The table lists the ionisation energy, band gap and electron affinity of 7 films with (11-20) faces, calculated with PBE+D3 in CP2K. All structures had previously been relaxed with r2SCAN.

```
crystal          crystal structure              film  ionisation energy (eV)  band gap (eV)  electron affinity (eV)
ZnHgTeSe(11-20)                R3m             4.3 Å                   5.373            1.6                   3.748
SrZn2N2(11-20)               P-3m1             7.1 Å                   3.363            0.4                   3.012
Al2InSb3(11-20)               P3m1             8.9 Å                   4.798            0.8                   3.953
Si2GeSn(11-20)                 R3m  10.3 Å, H-capped                   4.546            1.1                   3.465
MgZnO2(11-20)                 R-3m             6.0 Å                   4.952            0.9                   4.046
AlSb(11-20)               wurtzite             4.4 Å                   5.297            1.5                   3.759
KHgAs(11-20)              P6_3/mmc             6.8 Å                   3.792            0.2                   3.619
```

Ranked by band gap, the crystals largely follow the same ranking in ionisation energy, but the match is not exact. The tendency does not hold for SrZn2N2(11-20) and KHgAs(11-20). Although SrZn2N2(11-20) has a larger band gap (0.4 eV against 0.2 eV), its ionisation energy is lower (3.363 eV against 3.792 eV). Of the crystals in the table, ZnHgTeSe(11-20) has the largest band gap, at 1.6 eV, and KHgAs(11-20) has the smallest band gap, at 0.2 eV.